Consider the 10 crystals of space group Imm2 that contain sulfur in the table below, whose minimum direct gap and formation energy have been obtained from PBEsol calculations run in GPAW 26.7.0. Note that the column for the mean atomic mass comes from the formula alone and not from the calculations.

```
crystal,minimum direct gap (eV),formation energy (eV/atom),mean atomic mass (u)
Pb5Te2Se2S,0.2,-0.4395,148
Cd3Se2S,0.6,-0.5872,88
Mg2Pb3SeS4,1.0,-0.8302,88
Sn2SeS3,0.6,-0.4234,69
Zn5TeSe2S2,0.9,-0.6539,68
Zn2CdSeS2,1.2,-0.7043,64
Sc4Cu4Se7S,1.4,-0.9702,64
Zn3SeS2,1.7,-0.7701,57
CsInP2S6,1.6,-0.4912,50
CsAgP2S6,0.8,-0.3942,50
```

There is a general tendency for the minimum direct gap to be smaller in crystals whose mean atomic mass is higher, even if not every pair follows it. A case that runs against it is Zn2CdSeS2, whose mean atomic mass of 64 u exceeds the 50 u of CsAgP2S6, while its minimum direct gap of 1.2 eV is larger than the value for CsAgP2S6, 0.8 eV. The minimum direct gap is largest for Zn3SeS2, at 1.7 eV, and smallest for Pb5Te2Se2S, at 0.2 eV.

Calculations of this kind do not show whether all of these crystals can actually be made, and some of them exist only on paper.